### Volume per atom, lattice parameter b and density of states near the Fermi level of crystals of space group Immm that contain carbon, calculated values

For 11 crystals of space group Immm that contain carbon, the volume per atom, lattice parameter b and density of states near the Fermi level given below were calculated at the PBE level using Quantum ESPRESSO.

```
crystal    volume per atom (Å³)  b (Å)  DOS within 0.2 eV of the Fermi level (states/eV per atom)
Ta2NbV2C5                10.451   4.38                                                       0.46
Nb5C2N3                  11.005   4.43                                                       0.42
Sc3CoC4                  11.105   4.33                                                       0.38
Ti3CN2                    9.764   4.27                                                       0.37
Zr2NbCN2                 11.905   4.53                                                       0.35
HfTi2CN2                 10.605   4.44                                                       0.34
TiNb2C3                  10.911   4.43                                                       0.33
ZrTa2C3                  11.722   4.55                                                       0.29
Zr3CN2                   12.452   4.63                                                       0.29
Hf3CN2                   12.026   4.57                                                       0.26
ZrHf2C3                  12.736   4.67                                                       0.14
```

In terms of volume per atom, ZrHf2C3 (12.736 Å³) and Ti3CN2 (9.764 Å³) mark the two ends of the range. Crystals with a larger lattice parameter b tend to have a larger volume per atom as well. The tendency does not hold for HfTi2CN2 compared with Sc3CoC4. Although the lattice parameter b of HfTi2CN2 is larger, 4.44 Å as opposed to 4.33 Å, its volume per atom of 10.605 Å³ is smaller than the 11.105 Å³ of Sc3CoC4. In the series Ti3CN2 9.764 Å³, Zr3CN2 12.452 Å³, Hf3CN2 12.026 Å³, where one element moves down its group, the volume per atom does not change in one direction throughout. Separating the table into the 4 crystals that contain zirconium and the rest gives mean values of volume per atom of 12.204 Å³ and 10.838 Å³, respectively. Calculations of this kind do not establish whether all of these crystals can be made, and some of them exist only on paper.